Computed values for point defects in crystals that contain gallium: maximum shift of a host atom and density of states near the Fermi level

Using LDA as implemented in VASP 6.6.1, the maximum shift of a host atom and density of states near the Fermi level were computed for 6 point defects in crystals that contain gallium. The table summarizes these values.

| crystal | crystal structure | defect | max. shift of a host atom (Å) | DOS within 0.4 eV of the Fermi level (states/eV per atom) |
|---|---|---|---|---|
| LaGa3Pd | I-4m2 | Pd vacancy, cell of 24 atoms | 0.237 | 0.4 |
| Li2GaRh | F-43m | Rh vacancy, cell of 31 atoms | 0.213 | 0.3 |
| GaAuTe2 | P3m1 | Ga interstitial, cell of 37 atoms | 0.203 | 0.3 |
| LiMg2Ga | Heusler | Li-on-Ga antisite, cell of 32 atoms | 0.024 | 0.2 |
| Ga2InSbAs2 | P3m1 | Ga-on-As antisite (next to 3 Ga and 1 In), cell of 24 atoms | 0.094 | 0.2 |
| Ga3SbAsP | P3m1 | As-on-P antisite, cell of 24 atoms | 0.062 | 0.0 |

Of all the entries, the Li-on-Ga antisite in LiMg2Ga shows the smallest maximum shift of a host atom and the Pd vacancy in LaGa3Pd the largest, with values of 0.024 Å and 0.237 Å respectively. The density of states near the Fermi level and the maximum shift of a host atom tend to rise together: most crystals with a higher density of states near the Fermi level also have a larger maximum shift of a host atom. A case that does not fit is that of the Li-on-Ga antisite in LiMg2Ga and the As-on-P antisite in Ga3SbAsP. The density of states near the Fermi level is 0.2 states/eV per atom for the Li-on-Ga antisite in LiMg2Ga and 0.0 states/eV per atom for the As-on-P antisite in Ga3SbAsP, and the maximum shift of a host atom is 0.024 Å and 0.062 Å, so the crystal with the higher density of states near the Fermi level here has the smaller maximum shift of a host atom.